Table of Debye temperature, estimated Vickers hardness, Poisson's ratio and longitudinal speed of sound: crystals that contain arsenic

Below are calculated values of the Debye temperature, estimated Vickers hardness, Poisson's ratio and longitudinal speed of sound for 8 crystals that contain arsenic. The method throughout was MACE-MPA-0, run in MACE 0.3.16.

| crystal | structure | elastic Debye temperature (K) | estimated Vickers hardness (GPa) | Poisson's ratio | longitudinal speed of sound (km/s) |
|---|---|---|---|---|---|
| Ga5As4P | I-4m2 | 318.38 | 6 | 0.274 | 4.899 |
| Ga3InAs4 | Cm | 258.81 | 4 | 0.292 | 4.222 |
| Al3Ga2AsP4 | R3m | 427.98 | 6 | 0.295 | 6.626 |
| Al2InSb2As | Cm | 239.34 | 3 | 0.303 | 4.175 |
| GaIn2AsP2 | Cm | 279.35 | 4 | 0.304 | 4.666 |
| Al5As2P3 | R3m | 445.31 | 6 | 0.309 | 7.093 |
| In4AsP3 | P-43m | 260.34 | 4 | 0.322 | 4.589 |
| AlIn2AsN2 | Imm2 | 324.80 | 5 | 0.339 | 5.117 |

Debye temperature and Poisson's ratio do not appear to be connected in any clear way across these crystals. Averaged over the 4 crystals that contain gallium, the Poisson's ratio is 0.291. For the remainder the average is 0.318. Of the crystals listed, AlIn2AsN2 has the highest Poisson's ratio, at 0.339, whilst Ga5As4P has the lowest, at 0.274.

Whether every crystal here can actually be made is not something these calculations tell us. Some are known only on paper.